Survey of bulk modulus, band gap and volume per atom across crystals of space group R-3c

The table below gives the bulk modulus, band gap and volume per atom of 18 crystals of space group R-3c, calculated with PBEsol in the unnamed code.

\begin{tabular}{lrrr}
\hline
crystal & bulk modulus (GPa) & band gap (eV) & volume per atom (Å³) \\
\hline
LiTaO3 & 157.7 & 3.3 & 10.598 \\
NbAl5 & 111.8 & 0.0 & 16.060 \\
AlInO3 & 195.3 & 2.1 & 9.950 \\
AlGaO3 & 198.7 & 3.0 & 9.228 \\
Ni2CuSn3 & 117.9 & 0.0 & 17.181 \\
TaCuO3 & 237.1 & 0.8 & 10.918 \\
Y2O3 & 146.9 & 4.4 & 14.281 \\
CuAg2Sn3 & 80.6 & 0.0 & 21.130 \\
Sc2O3 & 186.5 & 4.2 & 11.508 \\
Ti2O3 & 233.5 & 0.0 & 10.174 \\
MgCO3 & 110.9 & 5.0 & 9.314 \\
CuAu2Sn3 & 91.4 & 0.0 & 21.234 \\
In2S3 & 80.1 & 0.4 & 21.966 \\
LiNbO3 & 152.3 & 2.6 & 10.581 \\
LiWO3 & 151.4 & 0.0 & 10.410 \\
Cs6BrCl3O & 11.8 & 2.2 & 38.242 \\
Zr3C2 & 185.2 & 0.0 & 15.062 \\
NiAu2Sn3 & 101.7 & 0.0 & 20.484 \\
\hline
\end{tabular}

As a rule, though not without exceptions, the crystals with a higher bulk modulus are those with a smaller volume per atom. One departure from the trend involves Sc2O3 and MgCO3. The bulk modulus is 186.5 GPa for Sc2O3 and 110.9 GPa for MgCO3, whereas the volume per atom is 11.508 Å³ and 9.314 Å³ respectively, so the volume per atom of Sc2O3 is larger despite its higher bulk modulus. At 38.242 Å³, the volume per atom of Cs6BrCl3O exceeds that of every other entry, and at 9.228 Å³, the volume per atom of AlGaO3 is below all the rest.